The table below lists 10 crystals that contain rhenium with their transverse speed of sound, bulk modulus, density and longitudinal speed of sound, all calculated with PET-OMAD-S in UPET.

| crystal | structure | transverse speed of sound (km/s) | bulk modulus (GPa) | density (g/cm³) | longitudinal speed of sound (km/s) |
|---|---|---|---|---|---|
| ReO3 | ReO3 type | 4.2 | 246.6 | 7.386 | 7.575 |
| TaNbRe2Si8 | P-1 | 4.0 | 197.6 | 8.892 | 6.607 |
| Ti4Fe3Re | Im-3m | 3.2 | 193.1 | 8.653 | 5.963 |
| TaReWP3 | Cm | 3.0 | 233.1 | 12.329 | 5.577 |
| Re2Si | I4/mmm | 2.9 | 300.5 | 16.510 | 5.410 |
| ReSi | P2_13 | 2.7 | 244.4 | 13.203 | 5.306 |
| Ti4FeRe3 | Im-3m | 2.5 | 211.5 | 11.789 | 5.147 |
| VAlRe2 | F-43m | 2.3 | 256.5 | 13.394 | 5.096 |
| OsRe7 | P-6m2 | 2.6 | 337.3 | 21.442 | 4.943 |
| ReTeS | F-43m | 2.1 | 86.5 | 9.076 | 3.909 |

There is a tendency for the density to be higher where the bulk modulus is higher. The trend breaks for ReO3 and Ti4FeRe3. Although ReO3 has the higher bulk modulus of the two (246.6 GPa and 211.5 GPa), its density is lower, at 7.386 g/cm³ against 11.789 g/cm³. A close match in bulk modulus does not mean a close density. ReO3 and ReSi have 246.6 GPa and 244.4 GPa, but 7.386 g/cm³ and 13.203 g/cm³. OsRe7 has the highest density in the table at 21.442 g/cm³, and ReO3 the lowest density at 7.386 g/cm³.